**Volume per atom and density of crystals of space group Cm**

Calculated values of the volume per atom and density for 18 crystals of space group Cm are collected in the table. The calculations used rev-vdW-DF2 in CP2K 2026.2. Unlike the other columns, the mean atomic mass is not calculated but taken from the formula.

\begin{tabular}{lrrr}
\hline
crystal & mean atomic mass (u) & volume per atom (Å³) & density (g/cm³) \\
\hline
ZrHfTiTe2Se4 & 98.7 & 26.31 & 6.232 \\
Hf2TaNbWC5 & 87.5 & 11.31 & 12.838 \\
CdHgS2 & 94.3 & 26.40 & 5.930 \\
NbWAsP3 & 74.1 & 16.11 & 7.638 \\
W2Te3S & 130.4 & 24.96 & 8.678 \\
W2MoSe2S4 & 83.3 & 19.06 & 7.259 \\
Ti4Te5S3 & 77.1 & 24.84 & 5.157 \\
Si8GeC3 & 27.8 & 16.21 & 2.846 \\
Si6GeSn2C3 & 42.9 & 17.80 & 4.000 \\
Hf4Te5S3 & 120.7 & 28.09 & 7.133 \\
GaB3P2N2 & 24.0 & 10.38 & 3.841 \\
Ge2BiSb3Te8 & 124.3 & 31.91 & 6.468 \\
Zr4Te5S3 & 91.6 & 28.29 & 5.375 \\
ScAl4InN6 & 29.3 & 11.92 & 4.083 \\
Nb3SeS5 & 57.6 & 19.94 & 4.794 \\
InSbTe2Se & 114.2 & 31.62 & 5.994 \\
ReMoSe4 & 99.7 & 20.83 & 7.944 \\
Re4Te7S & 139.2 & 24.84 & 9.303 \\
\hline
\end{tabular}

- Hf2TaNbWC5 has the highest density in the table, 12.838 g/cm³, and Si8GeC3 the lowest, 2.846 g/cm³.
- In most cases, a crystal with a higher mean atomic mass also has a higher density.
- Against this tendency, Ge2BiSb3Te8 has a higher mean atomic mass than Hf2TaNbWC5 (124.3 u against 87.5 u) and still a lower density (6.468 g/cm³ against 12.838 g/cm³).
- The volume per atom of Ge2BiSb3Te8 is 31.91 Å³, compared with 11.31 Å³ for Hf2TaNbWC5. That is why Ge2BiSb3Te8 ends up less dense even with its heavier atoms, because density is mean atomic mass divided by volume per atom.
- Likewise, CdHgS2 does not fit the pattern when set beside NbWAsP3. Its mean atomic mass is higher (94.3 u against 74.1 u), yet the density of CdHgS2 is lower than that of NbWAsP3, 5.930 g/cm³ against 7.638 g/cm³.
- Although the atoms of CdHgS2 are heavier, CdHgS2 is less dense than NbWAsP3 because they take up more room, 26.40 Å³ per atom against 16.11 Å³. Density is mean atomic mass divided by volume per atom, so the extra volume outweighs the extra mass.
- For Ti4Te5S3 5.157 g/cm³, Zr4Te5S3 5.375 g/cm³, Hf4Te5S3 7.133 g/cm³, where a single element moves down its group, the density rises every time.